**Results on band gap, ionisation energy and electron affinity for sheets that contain selenium**

The table below lists the band gap, ionisation energy and electron affinity of 7 sheets that contain selenium, as calculated with PBE+D3 in PySCF 2.15.1. The structures used here were relaxed beforehand with PBE+D3(BJ).

| crystal | form | band gap (eV) | ionisation energy (eV) | electron affinity (eV) |
|---|---|---|---|---|
| SnSe2 | 3 layers | 0.6 | 6.04 | 5.421 |
| GaSe | 3 layers | 1.2 | 5.25 | 4.034 |
| BiSbTeSe2 | parallel, Se over Te | 0.6 | 5.30 | 4.716 |
| GeSn2Se6 | 2 layers | 0.3 | 5.78 | 5.520 |
| Bi2Se3 | single layer | 0.9 | 6.02 | 5.092 |
| HgSnSe2 | 4 layers | 0.6 | 5.38 | 4.824 |
| InSe | parallel, Se over a hollow | 1.0 | 5.70 | 4.662 |

A larger electron affinity is, for the most part, accompanied by a smaller band gap. The comparison of Bi2Se3 with BiSbTeSe2 runs against this tendency. Although the electron affinity of Bi2Se3 is larger, at 5.092 eV compared with 4.716 eV, its band gap of 0.9 eV is larger than the 0.6 eV of BiSbTeSe2.